For 17 point defects in crystals that contain boron, defect formation energy, outward shift of the neighbours and maximum shift of a host atom were calculated with MACE-MPA-0+D3(BJ), using MACE. The results are tabulated below.

```
crystal     crystal structure                                                                defect  defect formation energy (eV)  mean outward shift of neighbours (Å)  max. shift of a host atom (Å)
Ga5BAs6                  P3m1                            As vacancy (site 4 of 6), cell of 47 atoms                          1.43                                  1.02                           1.23
Ga3InB2P6                P3m1                             P vacancy (site 1 of 6), cell of 35 atoms                          1.75                                  0.52                           0.69
LiBO2                  P2_1/c                             O vacancy (3-fold site), cell of 31 atoms                          6.53                                 -0.31                           0.66
BAsO4                     I-4                                           B vacancy, cell of 29 atoms                         10.44                                 -0.10                           0.60
Al2In2BAs5                 Cm                            In vacancy (site 2 of 2), cell of 29 atoms                          1.76                                 -0.37                           0.47
AlB2PN2                    Cm                             N vacancy (next to 2 B), cell of 35 atoms                          3.11                                  0.17                           0.46
Na3BN2                 P2_1/c                            Na vacancy (4-fold site), cell of 23 atoms                          1.34                                  0.12                           0.43
Al3BAs4                   R3m                            As vacancy (site 4 of 4), cell of 31 atoms                          2.85                                 -0.38                           0.41
BPS4                     I222  B vacancy, +2.4% biaxial strain in the (001) plane, cell of 35 atoms                          2.82                                  0.34                           0.40
Al2BAs3                  P3m1                            Al vacancy (site 2 of 2), cell of 23 atoms                          2.25                                 -0.32                           0.37
B6AsP5                     Cm                             P vacancy (site 4 of 5), cell of 35 atoms                          4.38                                  0.29                           0.31
Al3BAs2P2                P3m1                            P vacancy (next to 4 Al), cell of 31 atoms                          3.32                                 -0.28                           0.29
AlBN2                      Cm                             B vacancy (site 1 of 3), cell of 35 atoms                          4.44                                  0.25                           0.29
B6As                     R-3m                                          As vacancy, cell of 55 atoms                          4.36                                  0.05                           0.12
Al4BAs5                   R3m                     As-on-Al antisite (site 2 of 4), cell of 40 atoms                          1.79                                  0.06                           0.11
BAs                  wurtzite                                           B vacancy, cell of 35 atoms                          1.64                                 -0.09                           0.09
BP                          –                                    P vacancy, sheet, cell of 31 atoms                          5.37                                  0.08                           0.08
```

In this set, outward shift of the neighbours does not follow defect formation energy in any clear way. With defect formation energy of 2.85 eV and 2.82 eV, the As vacancy in Al3BAs4 and the B vacancy in BPS4 are near twins in that respect. In outward shift of the neighbours they differ: -0.38 Å and 0.34 Å. Neutral defects only. Each energy assumes atoms are exchanged with the pure elements.